# Point defects in crystals that contain vanadium compared by density of states near the Fermi level and maximum atomic spin moment

For 10 point defects in crystals that contain vanadium, the density of states near the Fermi level and maximum atomic spin moment shown below come from calculations with r2SCAN+D3(BJ), run in VASP.

```
crystal   crystal structure                                     defect  DOS within 0.4 eV of the Fermi level (states/eV per atom)  max. spin moment of an atom (μB)
VWSe2S2                P3m1                                    12.5% P                                                      0.167                             1.097
VMoS4                 P-6m2                V vacancy, cell of 23 atoms                                                      0.177                             0.602
VWS4                  P-6m2  S vacancy (next to 3 W), cell of 23 atoms                                                      0.212                             1.001
VS2                P6_3/mmc                 Ta-doped, cell of 24 atoms                                                      0.227                             1.143
VMoSe2S2              P-6m2                V vacancy, cell of 23 atoms                                                      0.281                             0.736
VPt3S8                P-3m1                 Bi-doped, cell of 36 atoms                                                      0.298                             1.430
ZrVSe2S2              P-3m1                                     25% As                                                      0.386                             1.400
VMoTe3Se               P3m1                 Sb-doped, cell of 24 atoms                                                      0.458                             1.253
VSnSe2S2              P-3m1                 In-doped, cell of 24 atoms                                                      0.474                             1.330
VSe2              CdI2 type                  P-doped, cell of 27 atoms                                                      0.507                             1.305
```

Looking at maximum atomic spin moment alone, Bi-doped VPt3S8 leads with 1.430 μB, and the V vacancy in VMoS4 trails with 0.602 μB. Where the density of states near the Fermi level is higher, the maximum atomic spin moment is mostly larger too. P-doped VSe2 and Bi-doped VPt3S8 go against this tendency. P-doped VSe2 has the higher density of states near the Fermi level (0.507 states/eV per atom against 0.298 states/eV per atom), yet its maximum atomic spin moment is smaller than that of Bi-doped VPt3S8: 1.305 μB compared with 1.430 μB. Among the 3 crystals that contain molybdenum, the mean maximum atomic spin moment is 0.864 μB. For all the others it is 1.244 μB.